## Results for crystals of the CsCl type: lattice parameter a and maximum zone-centre phonon frequency without LO shift

Values of lattice parameter a and maximum zone-centre phonon frequency without LO shift were calculated for 11 crystals of the CsCl type using LDA in CP2K and are tabulated here.

| crystal | a (Å) | max. phonon at Γ, no LO shift (cm⁻¹) |
|---|---|---|
| CoGe | 2.853 | 178 |
| YZn | 3.474 | 148 |
| YHg | 3.616 | 102 |
| YTl | 3.692 | 103 |
| GaCo | 2.818 | 249 |
| AlCo | 2.788 | 347 |
| AlNi | 2.823 | 311 |
| LaZn | 3.673 | 119 |
| LaHg | 3.814 | 82 |
| CoSi | 2.731 | 284 |
| FeCo | 2.777 | 264 |

At 347 cm⁻¹, the maximum zone-centre phonon frequency without LO shift of AlCo is the highest in the set. The maximum zone-centre phonon frequency without LO shift of LaHg, 82 cm⁻¹, is the lowest. As a rule, the maximum zone-centre phonon frequency without LO shift falls as the lattice parameter a rises, although individual crystals deviate. AlCo is an exception to this: its lattice parameter a is larger than that of CoSi (2.788 Å against 2.731 Å), yet its maximum zone-centre phonon frequency without LO shift is higher (347 cm⁻¹ against 284 cm⁻¹).